Table of elastic constant C33 and lattice parameter a for crystals of space group P4_2/mnm that contain oxygen

Calculations with MACE-MPA-0 in MACE provided the elastic constant C33 and lattice parameter a of the 14 crystals of space group P4_2/mnm that contain oxygen in the table.

| crystal | C33 (GPa) | a (Å) |
|---|---|---|
| Cs3PtO2 | 24.94 | 6.702 |
| K3PtO2 | 34.30 | 6.266 |
| CdBi2O6 | 219.25 | 5.089 |
| NbO2 | 292.55 | 4.986 |
| ZrO2 | 418.06 | 4.927 |
| CaTa2O6 | 379.32 | 4.925 |
| HfO2 | 455.33 | 4.868 |
| SnO2 | 355.12 | 4.827 |
| Ta2ZnO6 | 375.06 | 4.808 |
| MoO2 | 357.45 | 4.704 |
| Ni2TeO6 | 283.48 | 4.670 |
| TiO2 | 436.88 | 4.647 |
| Al2TeO6 | 484.17 | 4.509 |
| GeO2 | 474.81 | 4.480 |

A higher elastic constant C33 is mostly accompanied by a smaller lattice parameter a in this table. An exception is ZrO2: its elastic constant C33 is higher than that of Ni2TeO6 (418.06 GPa against 283.48 GPa), yet its lattice parameter a is larger (4.927 Å against 4.670 Å).